The table below lists the elastic constant C12, heat capacity at 300 K, Debye temperature and lattice parameter a of 10 crystals with the cubic Laves structure, as they were calculated with PBEsol in VASP.

| crystal | C12 (GPa) | isobaric heat capacity at 300 K (J/(K·mol of atoms)) | elastic Debye temperature (K) | a (Å) |
|---|---|---|---|---|
| Cu2Pt | 173.8 | 24.6 | 317.30 | 6.685 |
| CaNi2 | 78.3 | 24.4 | 383.70 | 7.071 |
| LuAl2 | 38.1 | 23.6 | 391.02 | 7.678 |
| BaPd2 | 76.0 | 25.1 | 223.68 | 7.899 |
| LaPt2 | 128.6 | 25.2 | 271.36 | 7.744 |
| ScNi2 | 124.6 | 24.0 | 448.18 | 6.813 |
| SrPd2 | 76.9 | 25.0 | 262.82 | 7.781 |
| LuNi2 | 115.5 | 24.6 | 315.71 | 6.971 |
| Au2Bi | 107.7 | 26.0 | 163.78 | 7.941 |
| LaAl2 | 34.4 | 24.1 | 371.81 | 8.060 |

The values of the elastic constant C12 spanned the range between LaAl2, with 34.4 GPa, and Cu2Pt, with 173.8 GPa. As a tendency, the elastic constant C12 decreased across the table as the lattice parameter a increased. An exception was found in Au2Bi and LuAl2. Although the lattice parameter a was larger for Au2Bi (7.941 Å) than for LuAl2 (7.678 Å), the elastic constant C12 of Au2Bi was higher: 107.7 GPa against 38.1 GPa. LaPt2 and CaNi2 also ran against the tendency. LaPt2 had the larger lattice parameter a, 7.744 Å against 7.071 Å, but its elastic constant C12 was higher, 128.6 GPa compared with 78.3 GPa.